# Table of work function and surface energy for films with (010) faces that contain germanium

Below are work function and surface energy for 9 films with (010) faces that contain germanium. They come from calculations with r2SCAN, carried out in VASP 6.6.1.

```
crystal          crystal structure    film  work function (eV)  surface energy (J/m²)
IrGe(010)                     Pnma   3.6 Å               4.793                  1.240
W2MoSi4Ge2(010)               C2/m   4.6 Å               4.655                  2.056
CoPtSiGe(010)               Pmc2_1   6.0 Å               4.595                  1.924
PdGe(010)                     Pnma   5.3 Å               4.520                  1.161
TiNiGe(010)                   Pnma   3.8 Å               4.416                  2.002
PdIrGe2(010)                Pmc2_1  18.6 Å               4.386                  1.579
Ni2SiGe(010)                Pmc2_1  11.3 Å               4.367                  2.167
W2Si3Ge(010)                  Amm2   9.1 Å               4.359                  2.231
Mo2Si3Ge(010)                 Amm2   9.1 Å               4.155                  2.132
```

Of all entries, W2Si3Ge(010) shows the highest surface energy (2.231 J/m²) and PdGe(010) the lowest (1.161 J/m²). There is a tendency for the work function to go down as the surface energy goes up, with some exceptions. W2MoSi4Ge2(010) and PdIrGe2(010) go against this tendency. W2MoSi4Ge2(010) has the higher surface energy (2.056 J/m² against 1.579 J/m²), yet its work function is larger (4.655 eV against 4.386 eV). Taking the 5 crystals that contain silicon separately, their mean surface energy comes to 2.102 J/m², while the others average 1.495 J/m².